Calculations with MACE 0.3.16 at the MACE-MPA-0 level supply the maximum shift of a host atom, defect formation energy and outward shift of the neighbours of the 10 point defects in crystals that contain magnesium assembled in the table.

```
crystal    crystal structure                                                                         defect  max. shift of a host atom (Å)  defect formation energy (eV)  mean outward shift of neighbours (Å)
Li11Mg                 P-6m2                              Mg-on-Li antisite (site 1 of 6), cell of 48 atoms                           0.01                         -0.10                                 0.001
MgZnO2                  R-3m  Mg-on-Zn antisite, +2.4% biaxial strain in the (0001) plane, cell of 28 atoms                           0.03                         -2.81                                -0.028
Mg3Zn5O8                  Pm                              Mg-on-Zn antisite (site 2 of 5), cell of 32 atoms                           0.03                         -2.41                                -0.019
MgGa2O4                 Imma                                            Ga-on-Mg antisite, cell of 28 atoms                           0.05                          2.44                                -0.050
LaMg4Si3              P4/mmm                                     Si vacancy (8-fold site), cell of 31 atoms                           0.08                          1.06                                -0.077
MgSc2Se4              spinel                                                   Mg vacancy, cell of 27 atoms                           0.10                          2.88                                 0.000
MgZn2SeS2               P3m1                                                   Mg vacancy, cell of 23 atoms                           0.10                          4.69                                -0.071
MgAl4CdO8              F-43m                            O vacancy (next to 3 Al and 1 Mg), cell of 27 atoms                           0.18                          7.84                                -0.059
La4MgS6O              P6_3mc                             Mg-on-La antisite (10-fold site), cell of 24 atoms                           0.29                          3.20                                -0.295
MgH2SeO5                C2/c                                            Se-on-Mg antisite, cell of 36 atoms                           0.51                          7.63                                 0.179
```

The highest defect formation energy in the set belongs to the O vacancy in MgAl4CdO8 (7.84 eV), and the lowest to the Mg-on-Zn antisite in MgZnO2 (-2.81 eV). Taken together, the entries show the defect formation energy growing with the maximum shift of a host atom in most cases, so that a larger maximum shift of a host atom mostly goes with a higher defect formation energy. One departure from the trend concerns the Mg-on-Zn antisite in MgZnO2 and the Mg-on-Li antisite in Li11Mg. Although the maximum shift of a host atom of the Mg-on-Zn antisite in MgZnO2 is larger, at 0.03 Å compared with 0.01 Å, its defect formation energy is lower, -2.81 eV against -0.10 eV. A mean defect formation energy of 5.07 eV is found for the 3 crystals that contain selenium, whereas the others reach an average of 1.32 eV. All defects considered here are neutral, with energies given for atoms exchanged with the pure elements.